**Point defects in crystals that contain arsenic compared by distance to the site's neighbours, change in volume per atom and density of states near the Fermi level**

Unnamed-code calculations with PBE gave the distance to the site's neighbours, change in volume per atom and density of states near the Fermi level of the 13 point defects in crystals that contain arsenic in the table.

| crystal | crystal structure | defect | mean distance to neighbours (Å) | change in volume (%) | DOS within 0.4 eV of the Fermi level (states/eV per atom) |
|---|---|---|---|---|---|
| CuAsS | Pnma | Te-doped, cell of 24 atoms | 2.58 | 3.239 | 0.13 |
| Ga7Sb6As | R3m | 16.7% Se | 2.62 | -0.639 | 0.16 |
| Zr2As3P | Pm | 12.5% Hf | 2.83 | -0.197 | 0.18 |
| ZnSiAs2 | R3m | 25% Ga | 2.49 | 1.141 | 0.19 |
| CdGeAs2 | Amm2 | In-doped, cell of 32 atoms | 2.67 | 0.895 | 0.29 |
| TaNb3AsP3 | Cm | Ge-doped, cell of 24 atoms | 2.61 | 0.980 | 0.31 |
| SrPd2As2 | P4/mmm | 12.5% In | 2.77 | 3.897 | 0.35 |
| Cu6PtAs | Fm-3m | Cd-doped, cell of 32 atoms | 2.70 | 1.263 | 0.38 |
| BaZnCuAs2 | I-4m2 | 11.1% Ni | 2.36 | -0.638 | 0.42 |
| GaAs | NiAs type | Zn-doped, cell of 36 atoms | 2.69 | -0.372 | 0.47 |
| NbAs2 | I4/mmm | 11.1% Ti | 2.81 | -0.458 | 0.48 |
| MnCuAs | Pnma | Pt-doped, cell of 24 atoms | 2.79 | 1.800 | 0.61 |
| FeMoAs2 | Pmn2_1 | 25% W | 2.56 | 0.200 | 0.69 |

The density of states near the Fermi level is highest for FeMoAs2 with 25% W (0.69 states/eV per atom) and lowest for Te-doped CuAsS (0.13 states/eV per atom). Here the density of states near the Fermi level gives no clear indication of the distance to the site's neighbours.